Table of density of states near the Fermi level and work function: films that contain nitrogen

This entry records density of states near the Fermi level and work function for 18 films that contain nitrogen. None of the values are measured: each comes from an LDA calculation in Quantum ESPRESSO. The crystal structures had been relaxed beforehand with PBEsol.

```
crystal         crystal structure                     film  DOS within 0.2 eV of the Fermi level (states/eV per atom)  work function (eV)
TaN(11-20)                WC type                   10.2 Å                                                       0.43                4.67
TaNbN2(100)                  Imm2                    8.8 Å                                                       0.54                4.51
TiMoN2(10-10)               P-3m1                    9.8 Å                                                       0.44                4.51
TaNb3N4(10-10)                  –  10 Å, Ta at the surface                                                       0.47                4.29
NbVN2(11-20)                P-6m2                    8.6 Å                                                       0.59                4.25
TaNbCN(100)                  Pmm2                    7.8 Å                                                       0.49                4.23
InB2N3(110)                     –   8 Å, In at the surface                                                       0.26                4.23
Ti2CN(110)                 P4/mmm                    8.5 Å                                                       0.25                3.93
NbN(10-10)                      –  10 Å, Nb at the surface                                                       0.54                3.92
Zr2HfN3(10-10)                  –   8 Å, Hf at the surface                                                       0.38                3.89
TiMoN(110)                 I4_1md                    7.4 Å                                                       0.85                3.80
TaMoCN(11-20)               P-6m2                   10.8 Å                                                       0.46                3.75
TiN(110)                rock salt                    4.5 Å                                                       0.55                3.67
TaNb2CN2(010)                Imm2                    8.8 Å                                                       0.44                3.58
ScN(110)                rock salt                   11.1 Å                                                       0.08                3.49
Ti3CN2(001)                I4/mmm                   19.1 Å                                                       0.35                3.36
ZrN(110)                rock salt                   11.3 Å                                                       0.40                3.15
HfN(001)                rock salt                    9.0 Å                                                       0.45                2.60
```

Of the crystals listed, TaN(11-20) has the largest work function, at 4.67 eV, whilst HfN(001) has the smallest, at 2.60 eV. No obvious pattern links the density of states near the Fermi level of these crystals to their work function.